### Calculated estimated Vickers hardness and Debye temperature of crystals that contain silicon

Below are the estimated Vickers hardness and Debye temperature of 15 crystals that contain silicon. They come from GFN1-xTB calculations in tblite 0.8.0.

```
crystal,estimated Vickers hardness (GPa),elastic Debye temperature (K)
Si3Ge5 (P-43m),5.7,356
Si3Ge5Sn2 (Imm2),4.9,302
Si4GeC5 (R3m),19.6,885
Si5Sn (Imm2),6.0,418
SiGe4Sn3 (P-43m),3.7,240
Si4GeSn (C222),5.4,368
Si5Sn3 (P3m1),4.0,291
Si10GeSn5 (P2),4.0,296
Si4GeSn (P3m1),4.8,347
Si3Ge4Sn2C (R3m),3.8,275
Si3SnC4 (Pmm2),17.8,749
SiGe (P-6m2),5.6,375
Si4Sn (C2/m),5.6,393
Si2Ge3Sn3 (P3m1),1.6,164
SiGe4Sn5 (Cm),3.5,228
```

Crystals with a higher Debye temperature tend to have a higher estimated Vickers hardness. SiGe and Si3Ge5 go against this trend. The Debye temperature of SiGe is higher (375 K against 356 K). Yet its estimated Vickers hardness is lower: 5.6 GPa against 5.7 GPa. On average, the estimated Vickers hardness is 13.7 GPa for the 3 crystals that contain carbon. For the rest, it is 4.6 GPa. For estimated Vickers hardness, Si4GeC5 stands at the top with 19.6 GPa. Si2Ge3Sn3 stands at the bottom with 1.6 GPa.